This table covers 9 crystals of space group P4/mmm that contain oxygen. Their densities of states near the Fermi level were obtained from calculations with optB88-vdW in SIESTA 5.4.2. A relaxation with PBEsol preceded these calculations and supplied the crystal structures. The mean atomic mass is not a calculated result but follows directly from the chemical formula.

| crystal | mean atomic mass (u) | DOS within 0.2 eV of the Fermi level (states/eV per atom) |
|---|---|---|
| ZrNbO4 | 41.35 | 0.725 |
| SrHfTi2O6 | 45.78 | 0.457 |
| NaLaRu2O6 | 46.00 | 0.692 |
| BaHfTi2O6 | 50.75 | 0.463 |
| HfTi2PbO6 | 57.74 | 0.285 |
| AlRuBi2O6 | 64.20 | 0.370 |
| VRuBi2O6 | 66.60 | 0.607 |
| Ba2CuHgO4 | 75.35 | 0.088 |
| Ba2CdHgO4 | 81.46 | 0.124 |

Among the crystals listed, ZrNbO4 has the highest density of states near the Fermi level, at 0.725 states/eV per atom, and Ba2CuHgO4 the lowest density of states near the Fermi level, at 0.088 states/eV per atom. Crystals with a higher density of states near the Fermi level generally have a lower mean atomic mass. VRuBi2O6 has a higher density of states near the Fermi level than SrHfTi2O6 (0.607 states/eV per atom against 0.457 states/eV per atom), yet its mean atomic mass is higher, at 66.60 u against 45.78 u. Averaged over the 3 crystals that contain barium, the density of states near the Fermi level is 0.225 states/eV per atom, compared with 0.523 states/eV per atom for the remaining entries.